The table lists the calculated minimum direct gap, effective hole mass and effective electron mass of 7 crystals that contain selenium, obtained at the TASK level with GPAW. The atomic positions and cells came from an earlier relaxation with PBEsol. The average atomic mass came from the formula alone, not from the calculations.

```
crystal	minimum direct gap (eV)	hole mass (mₑ)	electron mass (mₑ)	mean atomic mass (u)
CaSe (rock salt)	4.31	0.48	0.404	60
MgCdSeS (P3m1)	3.35	0.63	0.253	62
Zn4Te2SeS (Amm2)	2.26	0.31	0.211	78
Zn2TeSe (P3m1)	1.88	0.33	0.183	84
Mg2HgTe2Se (I-4m2)	2.01	0.42	0.199	97
ZnPbSe2 (R3m)	2.51	0.52	0.502	108
BaSe (rock salt)	3.55	0.57	0.410	108
```

The minimum direct gap and the effective electron mass tended to go up together in this table. One exception was CaSe compared with ZnPbSe2. Its minimum direct gap was larger, at 4.31 eV versus 2.51 eV, but its effective electron mass, at 0.404 mₑ, was smaller than the 0.502 mₑ of ZnPbSe2. The largest effective electron mass belonged to ZnPbSe2 (0.502 mₑ), the smallest to Zn2TeSe (0.183 mₑ). Among the 3 crystals that contain tellurium, the effective electron mass averaged 0.198 mₑ, against 0.392 mₑ among the rest.